This table holds defect formation energy and gap between filled and empty levels of 10 point defects in crystals that contain oxygen. None of it is measured. I calculated everything with PBE in VASP.

<table>
<tr><th>crystal</th><th>crystal structure</th><th>defect</th><th>defect formation energy (eV)</th><th>gap between filled and empty levels (eV)</th></tr>
<tr><td>AlInCdO4</td><td>R3m</td><td>In vacancy, cell of 27 atoms</td><td>7.942</td><td>0.00</td></tr>
<tr><td>LaCuSeO</td><td>P4/nmm</td><td>La vacancy, cell of 31 atoms</td><td>7.995</td><td>0.00</td></tr>
<tr><td>Al2O3</td><td>R-3</td><td>Al vacancy (site 2 of 3), cell of 39 atoms</td><td>12.216</td><td>0.00</td></tr>
<tr><td>CaH2O2</td><td>–</td><td>Ca vacancy, sheet, cell of 34 atoms</td><td>9.960</td><td>0.00</td></tr>
<tr><td>Al2GaInO6</td><td>R3</td><td>Ga interstitial, cell of 41 atoms</td><td>6.847</td><td>0.00</td></tr>
<tr><td>ZrHfO4</td><td>P-4m2</td><td>Hf vacancy, cell of 23 atoms</td><td>16.165</td><td>0.14</td></tr>
<tr><td>LaCuO2</td><td>R-3m</td><td>O vacancy, cell of 31 atoms</td><td>5.103</td><td>1.45</td></tr>
<tr><td>SiGeO4</td><td>Cmmm</td><td>Si-on-Ge antisite, cell of 24 atoms</td><td>-2.943</td><td>2.77</td></tr>
<tr><td>GaBO3</td><td>R-3c</td><td>B-on-Ga antisite, cell of 40 atoms</td><td>1.313</td><td>3.39</td></tr>
<tr><td>AlGaO3</td><td>R32</td><td>Ga-on-Al antisite, cell of 40 atoms</td><td>3.047</td><td>3.66</td></tr>
</table>

The gap between filled and empty levels and the defect formation energy tend to move in opposite directions here. One exception: the Hf vacancy in ZrHfO4 has a larger gap between filled and empty levels than the In vacancy in AlInCdO4, 0.14 eV against 0.00 eV, but its defect formation energy is higher, 16.165 eV against 7.942 eV. I split the table: 3 crystals contain gallium, with a mean gap between filled and empty levels of 2.35 eV. The rest have a mean of 0.62 eV.

The energies assume neutral defects. Atoms added or removed come from or go to the pure elements.